**Calculated density of states near the Fermi level and work function for films with (11-20) faces that contain palladium**

The density of states near the Fermi level and work function of 9 films with (11-20) faces that contain palladium were calculated with PBE in CP2K and are gathered in the table that follows. Before these calculations, each structure was relaxed with PBEsol.

```
crystal,crystal structure,film,DOS within 0.2 eV of the Fermi level (states/eV per atom),work function (eV)
InAuPdSn(11-20),P3m1,6.3 Å,0.50,4.41
PdPtSnSb(11-20),P3m1,4.1 Å,0.30,4.48
CoPdO2(11-20),R-3m,5.6 Å,0.68,4.53
NiAuPdSn(11-20),P3m1,4.0 Å,0.68,4.55
NiPd2IrSi2(11-20),P3m1,4.0 Å,0.73,4.81
PdSe(11-20),NiAs type,5.7 Å,0.52,4.91
PdIr(11-20),R-3m,5.4 Å,1.60,4.98
AuPd(11-20),WC type,4.2 Å,1.19,5.08
Au5Pd3Pt2(11-20),–,"7 Å, Pt at the surface",0.95,5.11
```

Sorting the table by density of states near the Fermi level shows the work function changing in the same direction in most cases, if not in all. Not every pair follows it, however. For PdIr(11-20) the density of states near the Fermi level is 1.60 states/eV per atom and for Au5Pd3Pt2(11-20) it is 0.95 states/eV per atom, so PdIr(11-20) has the higher density of states near the Fermi level, but its work function of 4.98 eV is smaller than the 5.11 eV found for Au5Pd3Pt2(11-20). At 1.60 states/eV per atom, the density of states near the Fermi level of PdIr(11-20) is the highest listed, whereas that of PdPtSnSb(11-20), at 0.30 states/eV per atom, is the lowest. The 3 crystals that contain tin have a mean density of states near the Fermi level of 0.49 states/eV per atom, while the remaining ones average 0.95 states/eV per atom.